### Net spin moment per atom, degree of spin polarisation near the Fermi level and Fermi velocity of crystals that contain iron

Below are the net spin moment per atom, degree of spin polarisation near the Fermi level and Fermi velocity of 14 crystals that contain iron. We calculated them with r2SCAN, using VASP. Unlike the other values, the mean atomic mass is simply worked out from the formula.

| crystal | structure | net moment per atom (μB) | degree of spin polarisation (%) | mean atomic mass (u) | mean Fermi velocity (×10⁵ m/s) |
|---|---|---|---|---|---|
| GaFeCo2 | Heusler | 1.29 | 4.72 | 60.9 | 5.02 |
| Fe3As | Cu3Au type | 2.14 | 20.73 | 60.6 | 5.33 |
| FeSi | zinc blende | 1.15 | 41.86 | 42.0 | 5.07 |
| MnAlFe2 | Heusler | 1.91 | 49.04 | 48.4 | 2.62 |
| FeSi | rock salt | 1.22 | 52.30 | 42.0 | 5.12 |
| MnFe3 | Cu3Au type | 3.03 | 53.73 | 55.6 | 4.17 |
| FePbO2 | P4/mmm | 0.93 | 55.82 | 73.8 | 3.27 |
| MnFePdPt | P4mm | 2.04 | 64.98 | 103.1 | 3.33 |
| FeCoNi2 | P-3m1 | 1.52 | 70.55 | 58.0 | 3.33 |
| Fe2Ni | CdI2 type | 2.11 | 71.04 | 56.8 | 3.23 |
| Fe2P | antifluorite | 0.87 | 73.42 | 47.6 | 2.97 |
| FeRu2Si | Heusler | 1.02 | 74.30 | 71.5 | 4.14 |
| FeRh | CsCl type | 2.19 | 80.67 | 79.4 | 3.24 |
| AlFe2Mo | Heusler | 0.22 | 90.39 | 58.7 | 1.82 |

Crystals with a higher degree of spin polarisation near the Fermi level tend to have a lower Fermi velocity. The rule is not strict. Compare FeRu2Si and MnAlFe2. FeRu2Si has the higher degree of spin polarisation near the Fermi level, 74.30 % against 49.04 %. But its Fermi velocity, 4.14 ×10⁵ m/s, is higher than the 2.62 ×10⁵ m/s of MnAlFe2.